Below are revPBE+D3(BJ) results for 7 single layers that contain selenium. The calculations were run in CP2K and give the mean nearest-neighbour distance and minimum direct gap of each crystal.

| crystal | mean nearest-neighbour distance (Å) | minimum direct gap (eV) |
|---|---|---|
| InSe | 2.680 | 2.04 |
| AgBiP2Se6 | 2.340 | 1.49 |
| Bi4Te3Se3 | 2.954 | 1.40 |
| Bi2Se3 | 2.898 | 1.37 |
| Sn2SeS3 | 2.614 | 1.17 |
| BiSbTe2Se | 3.006 | 1.12 |
| GeSnSe2S2 | 2.532 | 0.47 |

The minimum direct gap of InSe is the largest in this set, at 2.04 eV. At the other end, GeSnSe2S2 has a minimum direct gap of 0.47 eV. Mean nearest-neighbour distance and minimum direct gap show no clear relation in this table.